**Calculated density of states near the Fermi level and Fermi velocity of crystals with the Heusler structure**

The table lists density of states near the Fermi level and Fermi velocity for 9 crystals with the Heusler structure, calculated with PBE+SOC in Elk. The crystal structures were relaxed beforehand with PBEsol. The mean atomic mass is not a calculated result. It follows from the formula.

\begin{tabular}{lrrr}
\hline
crystal & DOS within 0.2 eV of the Fermi level (states/eV per atom) & mean Fermi velocity (×10⁵ m/s) & mean atomic mass (u) \\
\hline
LuInAg2 & 0.33 & 7.6 & 126 \\
Zn2AgAu & 0.23 & 14.0 & 109 \\
LuInCu2 & 0.33 & 7.1 & 104 \\
AlRu2W & 0.96 & 2.3 & 103 \\
Zn2CuAu & 0.23 & 13.4 & 98 \\
ScZn2Au & 0.31 & 6.2 & 93 \\
MnAlCd2 & 0.59 & 3.9 & 77 \\
LiY2Ru & 0.63 & 4.5 & 71 \\
LiGa2Ru & 0.41 & 7.1 & 62 \\
\hline
\end{tabular}

3 crystals here contain ruthenium. Their density of states near the Fermi level averages 0.67 states/eV per atom, against 0.34 states/eV per atom for the others. A lower Fermi velocity is mostly found in crystals whose density of states near the Fermi level is higher. Compare LuInAg2 and ScZn2Au: the density of states near the Fermi level is higher for LuInAg2 (0.33 states/eV per atom, against 0.31 states/eV per atom), but the Fermi velocity is higher (7.6 ×10⁵ m/s, against 6.2 ×10⁵ m/s).